Crystals with the Heusler structure and their lattice parameter a, shear modulus, Poisson's ratio and elastic constant C44

For 8 crystals with the Heusler structure we ran SevenNet-l3i5 calculations in SevenNet. The table shows the resulting lattice parameter a, shear modulus, Poisson's ratio and elastic constant C44.

| crystal | a (Å) | shear modulus (GPa) | Poisson's ratio | C44 (GPa) |
|---|---|---|---|---|
| FeRu2Bi | 6.349 | 4.5 | 0.486 | 2 |
| FeRu2Sn | 6.181 | 48.3 | 0.400 | 79 |
| AlNiRu2 | 5.921 | 56.8 | 0.390 | 100 |
| TiAlRu2 | 6.096 | 48.0 | 0.378 | 39 |
| TaAlFe2 | 5.906 | 73.4 | 0.370 | 94 |
| LuYCu2 | 6.866 | 25.1 | 0.346 | 24 |
| NaLi2Sb | 6.842 | 10.0 | 0.344 | 10 |
| Mn2FeSi | 5.600 | 78.3 | 0.338 | 162 |

LuYCu2 comes out on top in lattice parameter a, at 6.866 Å, while Mn2FeSi sits at the bottom with 5.600 Å. If you compare pairs of crystals, the one with the higher shear modulus mostly has the smaller lattice parameter a. Compare LuYCu2 with FeRu2Bi: LuYCu2 has a higher shear modulus (25.1 GPa versus 4.5 GPa), and still its lattice parameter a of 6.866 Å is larger than the 6.349 Å of FeRu2Bi. The 4 crystals that contain iron have a mean lattice parameter a of 6.009 Å. For the others the mean is 6.431 Å.